The phonon-limited electron mobility at 300 K and elastic constant C44 of 7 crystals of three elements were calculated with PBEsol in Quantum ESPRESSO 7.5 and are gathered in the table that follows. Mobilities combine HSE06 bands (VASP) with GGA electron–phonon couplings (Quantum ESPRESSO).

| crystal | structure | electron mobility at 300 K (cm²/(V s)) | C44 (GPa) |
|---|---|---|---|
| ScGaN2 | P-4m2 | 607 | 59.9 |
| MgGeN2 | P3m1 | 583 | 54.0 |
| AlBAs2 | R3m | 385 | 51.4 |
| Zn3CdO4 | P-43m | 331 | 47.5 |
| Mg3ZnO4 | P4/mmm | 244 | 126.0 |
| MgCdSe2 | R-3m | 166 | 35.9 |
| KRhO2 | R-3m | 24 | 60.7 |

- Across these crystals, knowing the phonon-limited electron mobility at 300 K says little about the elastic constant C44.
- Separating out the 3 crystals that contain oxygen gives a mean elastic constant C44 of 78.1 GPa for that group and 50.3 GPa for the remainder.
- No crystal here exceeds Mg3ZnO4 in elastic constant C44, and none falls below MgCdSe2, whose value of 35.9 GPa compares with 126.0 GPa for Mg3ZnO4.